# Lattice parameter a, formation energy and density for a set of crystals of the CsCl type

Here we list lattice parameter a, formation energy and density for 8 crystals of the CsCl type. The calculations used SevenNet-l3i5 and were run in SevenNet 0.13.0. The mean atomic mass is not a calculated result. It follows from the formula.

```
crystal  mean atomic mass (u)  a (Å)  formation energy (eV/atom)  density (g/cm³)
KI                         83  4.340                       -1.54              3.4
LiZn                       36  3.095                       -0.16              4.1
LiNi                       33  2.780                        0.11              5.1
BeNi                       34  2.605                       -0.50              6.4
LiPd                       57  3.002                       -0.43              7.0
TiPt                      121  3.180                       -0.85             12.5
LiPt                      101  2.937                       -0.54             13.2
ReW                       185  3.142                        0.04             19.8
```

- As a rule of thumb, a higher mean atomic mass comes with a larger lattice parameter a in this table. Some crystals do not follow it.
- One exception is LiPt. It has a higher mean atomic mass than LiZn (101 u against 36 u), but its lattice parameter a is smaller (2.937 Å against 3.095 Å).
- This also happens for ReW and KI. ReW has a higher mean atomic mass than KI (185 u vs. 83 u). Its lattice parameter a is still smaller than that of KI (3.142 Å vs. 4.340 Å).
- Down the group, the lattice parameter a shows no steady trend: LiNi 2.780 Å, LiPd 3.002 Å, LiPt 2.937 Å.
- Among these crystals, the lattice parameter a of KI is largest, at 4.340 Å. The lattice parameter a of BeNi is smallest, at 2.605 Å.